The volumes per atom of crystals of two elements

In this example, the unnamed code and PBE were used to calculate the volumes per atom for 9 crystals of two elements, and the results are collected in the table below. Only the mean atomic mass is not calculated here. It is simply derived from the formula of each crystal.

```
crystal	volume per atom (Å³)	mean atomic mass (u)
CsW2 (rutile)	52.5	167
As3Se2 (R-3c)	23.9	77
Ga4O (I4/mmm)	16.9	59
Zn4F3 (Im-3m)	14.6	46
Si3Ge (P-4m2)	21.2	39
Ca3P (P6_3/mmc)	28.3	38
SiP5 (P-4m2)	20.4	30
Si2C (P3_112)	14.3	23
MgH (CsCl type)	12.4	13
```

Next, compare mean atomic mass and volume per atom. In this table, a higher mean atomic mass usually goes along with a larger volume per atom. Not every pair follows it. Compare Ga4O and Ca3P: the mean atomic mass of Ga4O is 59 u, that of Ca3P is 38 u, but for the volume per atom we find 16.9 Å³ for Ga4O and 28.3 Å³ for Ca3P, so the volume per atom of Ga4O is smaller. For a further exception, take Zn4F3 and SiP5. You would expect Zn4F3, with the higher mean atomic mass of 46 u against 30 u, to follow the trend. Its volume per atom, however, is smaller: 14.6 Å³ for Zn4F3 compared with 20.4 Å³ for SiP5. Among these crystals, CsW2 has the largest volume per atom (52.5 Å³). The smallest value, 12.4 Å³, is found for MgH.